Computed band gaps for a set of crystals that contain cadmium

The table lists the band gaps of 11 crystals that contain cadmium, calculated with r2SCAN in VASP. All structures used here had previously been relaxed with PBEsol. Unlike the other columns, the mean atomic mass is fixed by the formula and was not calculated.

```
crystal,mean atomic mass (u),band gap (eV)
TiCd (P4/nmm),80,0.0
CdSO4 (Cmcm),35,3.8
MgSc4CdSe8 (F-43m),68,1.2
CdSnTeS (P3m1),98,0.7
ZnCdSeS (Pmc2_1),72,1.6
In2CdO4 (spinel),58,1.6
Zn3Cd5S8 (Cm),63,1.9
MgAlGa3CdO8 (R3m),36,3.2
Zn2CdHgTe4 (Cm),119,0.9
Cd5PbSe3S3 (Cm),92,1.2
Cd3Bi2 (Pn-3m),151,0.0
```

As a rule, though not always, a larger band gap comes with a lower mean atomic mass. Compare Zn2CdHgTe4 and TiCd: the band gap is larger for Zn2CdHgTe4 (0.9 eV as opposed to 0.0 eV), yet the mean atomic mass of Zn2CdHgTe4 is higher, at 119 u against 80 u. It should be borne in mind that such calculations do not establish whether all of these crystals can be made. Some are only on paper.